Computed longitudinal speed of sound, shear modulus and effective electron mass for crystals that contain barium

Calculated with PBEsol in the unnamed code, the longitudinal speed of sound, shear modulus and effective electron mass of 15 crystals that contain barium are summarized in the following table.

| crystal | longitudinal speed of sound (km/s) | shear modulus (GPa) | electron mass (mₑ) |
|---|---|---|---|
| BaCaH4 (Pmn2_1) | 4.239 | 19.21 | 1.155 |
| Ba3Lu2O6 (I4/mmm) | 4.537 | 41.07 | 1.141 |
| Ba2Ag2O3 (C2/m) | 3.556 | 17.36 | 0.682 |
| BaScAlB2O7 (R3) | 6.100 | 21.58 | 0.574 |
| Ba2SiO4 (Pnma) | 4.705 | 33.66 | 0.552 |
| Ba4ClF7 (Pm) | 2.917 | 9.52 | 0.493 |
| BaMgSO (Cmcm) | 4.931 | 35.19 | 0.492 |
| BaZrO3 (cubic perovskite) | 6.837 | 98.03 | 0.485 |
| BaCaHf2O6 (P4/mmm) | 6.220 | 90.34 | 0.474 |
| BaSrHf2O6 (Fm-3m) | 6.232 | 104.54 | 0.463 |
| BaSrHf2O6 (P4/mmm) | 6.205 | 103.01 | 0.463 |
| Ba2TiPbO6 (Fm-3m) | 5.924 | 85.28 | 0.375 |
| BaSnO3 (cubic perovskite) | 6.233 | 96.69 | 0.159 |
| BaSrCa2Sb2O (I4mm) | 4.206 | 29.38 | 0.141 |
| Ba3Na3Bi2P (P-6) | 3.232 | 19.42 | 0.101 |

- Crystals with a higher longitudinal speed of sound tend to have a higher shear modulus as well.
- One departure from this trend involves BaScAlB2O7 and Ba3Lu2O6: although the longitudinal speed of sound of BaScAlB2O7 is higher (6.100 km/s versus 4.537 km/s), its shear modulus, 21.58 GPa, is lower than that of Ba3Lu2O6, 41.07 GPa.
- BaScAlB2O7 and BaCaHf2O6 have nearly the same longitudinal speed of sound (6.100 km/s and 6.220 km/s) but clearly different shear moduli (21.58 GPa and 90.34 GPa).
- Separating the 3 crystals that contain hafnium from the rest gives mean shear moduli of 99.30 GPa and 42.20 GPa, respectively.